### Calculated mean nearest-neighbour distance and density: crystals that contain oxygen

Calculated mean nearest-neighbour distance and density are given here for 11 crystals that contain oxygen. The method is SevenNet-0+D3(BJ), and the program is SevenNet 0.13.0.

\begin{tabular}{lrrr}
\hline
crystal & structure & mean nearest-neighbour distance (Å) & density (g/cm³) \\
\hline
CsNaH2O2 & Pm & 1.50 & 2.94 \\
AsPO4 & Pnma & 1.59 & 3.63 \\
Al2SiO5 & P-1 & 1.73 & 3.62 \\
Li3AsO4 & Pnma & 1.80 & 3.07 \\
Li2CuO2 & Immm & 1.92 & 3.78 \\
YCu3Bi2O6 & C2/m & 1.95 & 6.63 \\
BaCaTi2O6 & P4mm & 2.07 & 4.98 \\
Ba4Hf2TiPbO12 & I4/mmm & 2.23 & 7.77 \\
Ba2Bi2O5 & P2\_1/c & 2.24 & 7.59 \\
In2Cd2O5 & P-3m1 & 2.24 & 7.31 \\
LaOF & half-Heusler & 2.48 & 6.15 \\
\hline
\end{tabular}

The mean nearest-neighbour distance and the density tend to rise together in this table. The tendency fails for LaOF and Ba4Hf2TiPbO12. The mean nearest-neighbour distance is 2.48 Å for LaOF and 2.23 Å for Ba4Hf2TiPbO12. The density is 6.15 g/cm³ for LaOF and 7.77 g/cm³ for Ba4Hf2TiPbO12, so that of LaOF is lower.